# Maximum atomic spin moment and gap between filled and empty levels of point defects in crystals that contain germanium

Listed below are the maximum atomic spin moment and gap between filled and empty levels of 9 point defects in crystals that contain germanium. All values were obtained from calculations with PBE+D3 in CP2K. The geometries were taken from an earlier relaxation with PBE.

\begin{tabular}{lrrrr}
\hline
crystal & crystal structure & defect & max. spin moment of an atom (μB) & gap between filled and empty levels (eV) \\
\hline
GeSnO4 & Pnc2 & Sn vacancy, cell of 23 atoms & 0.60 & 0.00 \\
Zn2GeSnO6 & R3 & Zn-on-Ge antisite, cell of 40 atoms & 0.19 & 0.00 \\
Si2GeO6 & C2 & 25\% Al & 0.28 & 0.00 \\
Si2GeN4 & Cc & Si vacancy (site 1 of 2), cell of 27 atoms & 0.77 & 0.06 \\
Si5GeN8 & I-4 & N vacancy (next to 1 Ge and 2 Si), cell of 27 atoms & 0.41 & 0.34 \\
Si3Ge3N8 & P-6 & 6.25\% C & 0.76 & 0.78 \\
Si3GeO8 & C2 & Si vacancy (site 2 of 2), cell of 23 atoms & 0.98 & 0.93 \\
Ge2SiN4 & I-42d & C-doped, cell of 28 atoms & 0.78 & 1.11 \\
SiGe2PbO8 & C2 & 12.5\% N & 0.99 & 1.42 \\
\hline
\end{tabular}

A larger gap between filled and empty levels tends to go with a larger maximum atomic spin moment in this table. The N vacancy in Si5GeN8 and the Sn vacancy in GeSnO4 run against this tendency. Although the N vacancy in Si5GeN8 has the larger gap between filled and empty levels (0.34 eV, compared with 0.00 eV for the Sn vacancy in GeSnO4), its maximum atomic spin moment of 0.41 μB is smaller than the 0.60 μB of the Sn vacancy in GeSnO4.